The following table summarizes calculated Young's modulus and minimum optical phonon frequency for 9 crystals of space group C222. The calculations employed MACE-MPA-0 as implemented in MACE.

\begin{tabular}{lrr}
\hline
crystal & Young's modulus (GPa) & min. optical phonon at Γ (cm⁻¹) \\
\hline
AgAuBi8 & 16.57 & 15.0 \\
CoAuSn8 & 47.66 & 39.8 \\
Al8CuPtIr2 & 143.20 & 55.0 \\
Ta4Al11Pt & 250.29 & 56.7 \\
Zr2HfTaO8 & 79.22 & 65.4 \\
Al8Cu2PtRh & 131.93 & 69.4 \\
HfSiGe2O8 & 204.78 & 106.8 \\
HfTa2Si6 & 327.30 & 109.2 \\
Ta2WSi6 & 432.76 & 130.1 \\
\hline
\end{tabular}

With some exceptions, the crystals with a higher minimum optical phonon frequency also show a higher Young's modulus. This tendency is not without exceptions. Although Zr2HfTaO8 has the higher minimum optical phonon frequency (65.4 cm⁻¹ against 55.0 cm⁻¹ for Al8CuPtIr2), its Young's modulus of 79.22 GPa is lower than that of Al8CuPtIr2, 143.20 GPa. Likewise, Al8Cu2PtRh does not follow the trend when compared with Ta4Al11Pt: its minimum optical phonon frequency is higher (69.4 cm⁻¹ against 56.7 cm⁻¹), whereas its Young's modulus, at 131.93 GPa, is lower than the 250.29 GPa of Ta4Al11Pt. The Young's modulus ranges from 16.57 GPa for AgAuBi8 to 432.76 GPa for Ta2WSi6. For the 3 entries that contain silicon, the mean Young's modulus amounts to 321.61 GPa, as against 111.48 GPa for the rest.